## Films with (100) faces that contain nitrogen and their calculated mean nearest-neighbour distance and surface energy

For 14 films with (100) faces that contain nitrogen, the mean nearest-neighbour distance and surface energy listed here were obtained from calculations with PET-OMat-S+D3(BJ), carried out in UPET.

| crystal | crystal structure | film | mean nearest-neighbour distance (Å) | surface energy (J/m²) |
|---|---|---|---|---|
| Si2CN4(100) | Aea2 | 11.0 Å | 1.4844 | 1.41 |
| NaNO2(100) | Imm2 | 8.9 Å | 1.5539 | 0.34 |
| B3PN2(100) | Imm2 | 4.1 Å | 1.5786 | 1.95 |
| LiSiNO(100) | Pca2_1 | 7.8 Å | 1.6882 | 1.95 |
| MgSiN2(100) | Pna2_1 | 8.0 Å | 1.7658 | 2.31 |
| ZnGeN2(100) | Pna2_1 | 8.3 Å | 1.8444 | 1.91 |
| Mg2SiSnN4(100) | I-4 | 7.1 Å | 1.8585 | 3.06 |
| GaInN2(100) | Pmn2_1 | 6.8 Å | 1.9542 | 1.60 |
| ScInN2(100) | C2/m | 4.8 Å | 2.0997 | 2.38 |
| Al5P4N(100) | Imm2 | 3.7 Å | 2.1105 | 0.90 |
| Sc3In2N5(100) | C2/m | 14.0 Å | 2.1544 | 3.15 |
| AlGa2As2N(100) | I-4m2 | 3.8 Å | 2.1562 | 0.68 |
| YSc4N5(100) | C2/m | 18.6 Å | 2.1697 | 3.33 |
| In2PN(100) | Pmn2_1 | 3.8 Å | 2.1966 | 0.81 |

The surface energy and the mean nearest-neighbour distance do not appear to be related in any systematic way here. Of the crystals in the table, In2PN(100) has the largest mean nearest-neighbour distance, at 2.1966 Å, and Si2CN4(100) the smallest, at 1.4844 Å.